## Crystals of three elements: net spin moments per atom

Below are net spin moments per atom for 15 crystals of three elements. The values come from PBE calculations run in PySCF. Mean atomic masses come from the formulas, not from the calculations.

\begin{tabular}{lrrr}
\hline
crystal & structure & mean atomic mass (u) & net moment per atom (μB) \\
\hline
EuSiN2 & P3m1 & 52.0 & 1.75 \\
EuGeN2 & P3m1 & 63.2 & 1.69 \\
Fe2CoNi & P4/mmm & 57.3 & 2.05 \\
Li2GdIn & Heusler & 71.5 & 1.79 \\
DyPtBi & half-Heusler & 188.9 & 1.68 \\
PdRu4Si & P-6m2 & 89.8 & 0.29 \\
Eu2TeS & P4/mmm & 115.9 & 3.50 \\
GdCuSn & P6\_3mc & 113.2 & 2.37 \\
GdInAu & P-62m & 156.3 & 2.42 \\
Fe2TeSe & P-6m2 & 79.6 & 1.22 \\
EuPbS2 & R-3m & 105.8 & 1.75 \\
Ag2PtIr & Pmm2 & 150.8 & 0.05 \\
KVH3 & cubic perovskite & 18.6 & 0.00 \\
Li2VTe2 & P-4m2 & 64.0 & 0.60 \\
K2ReI6 & Fm-3m & 114.0 & 0.33 \\
\hline
\end{tabular}

Of all entries, Eu2TeS shows the largest net spin moment per atom (3.50 μB) and KVH3 the smallest (0.00 μB). Sorting by mean atomic mass does not bring out any clear order in net spin moment per atom. Similar mean atomic mass does not mean similar net spin moment per atom. For Eu2TeS and K2ReI6, the mean atomic mass is 115.9 u and 114.0 u, the net spin moment per atom 3.50 μB and 0.33 μB. Split the table into the 4 crystals that contain europium and the rest. The mean net spin moment per atom is 2.17 μB in the first group and 1.16 μB in the second.